**Calculated electron affinity, minimum direct gap and ionisation energy of sheets that contain tellurium**

The following table contains calculated electron affinity, minimum direct gap and ionisation energy for 9 sheets that contain tellurium. The calculations were done with LDA in GPAW. Before these calculations, I relaxed all structures with r2SCAN+D3(BJ).

| crystal | form | electron affinity (eV) | minimum direct gap (eV) | ionisation energy (eV) |
|---|---|---|---|---|
| WTeSe | 4 layers | 3.71 | 1.3 | 4.391 |
| BiSb5Te9 | 2 layers | 4.42 | 0.5 | 4.891 |
| Al2GaTe3 | single layer | 3.28 | 1.7 | 4.970 |
| WMoTe4 | single layer | 4.02 | 1.1 | 5.093 |
| MoTeSe | 3 layers | 4.17 | 1.1 | 5.123 |
| AlTe | 2 layers | 3.53 | 1.8 | 5.193 |
| Sb2TeSe2 | parallel, Se over Se | 4.75 | 0.8 | 5.332 |
| HgPbTe2 | parallel, Te over Hg | 5.03 | 0.4 | 5.404 |
| Bi2TeSe2 | parallel, Se over Te | 5.14 | 0.7 | 5.809 |

The smallest minimum direct gap in this set is that of HgPbTe2 (0.4 eV), and the largest is that of AlTe (1.8 eV). There is a general tendency for the minimum direct gap to be smaller when the electron affinity is larger. For AlTe and Al2GaTe3, the trend is reversed: AlTe has the larger electron affinity of the two (3.53 eV and 3.28 eV), but the minimum direct gap of AlTe (1.8 eV) is larger than that of Al2GaTe3 (1.7 eV).